The following table reports calculated density and lattice parameter a for 6 crystals of space group P2_1/c that contain tellurium. The calculations were made with PET-MAD-S 1.6, and UPET 0.3.1 was used throughout. The mean atomic mass given in the table is determined by the composition alone and does not derive from the calculations.

| crystal | density (g/cm³) | mean atomic mass (u) | a (Å) |
|---|---|---|---|
| Cd3TeO6 | 7.422 | 56.08 | 5.50 |
| AgIrTe4 | 8.662 | 135.08 | 6.95 |
| PdPtTe4 | 8.989 | 135.32 | 6.70 |
| Ca2ZrHfTe6 | 5.948 | 111.55 | 7.31 |
| MgPdTe4 | 6.464 | 106.85 | 6.85 |
| Ag2Te | 8.220 | 114.45 | 8.02 |

Taken as a whole, the table shows a higher mean atomic mass for crystals whose density is higher. An exception is found in Cd3TeO6 and Ca2ZrHfTe6. The density of Cd3TeO6 is higher (7.422 g/cm³ against 5.948 g/cm³), but its mean atomic mass, at 56.08 u, is lower than that of Ca2ZrHfTe6, at 111.55 u. Despite having heavier atoms, Ca2ZrHfTe6 has the lower density. Its volume per atom is 31.143 Å³, against 12.547 Å³ for Cd3TeO6, and this accounts for the difference. The density ranges from 5.948 g/cm³ for Ca2ZrHfTe6 to 8.989 g/cm³ for PdPtTe4.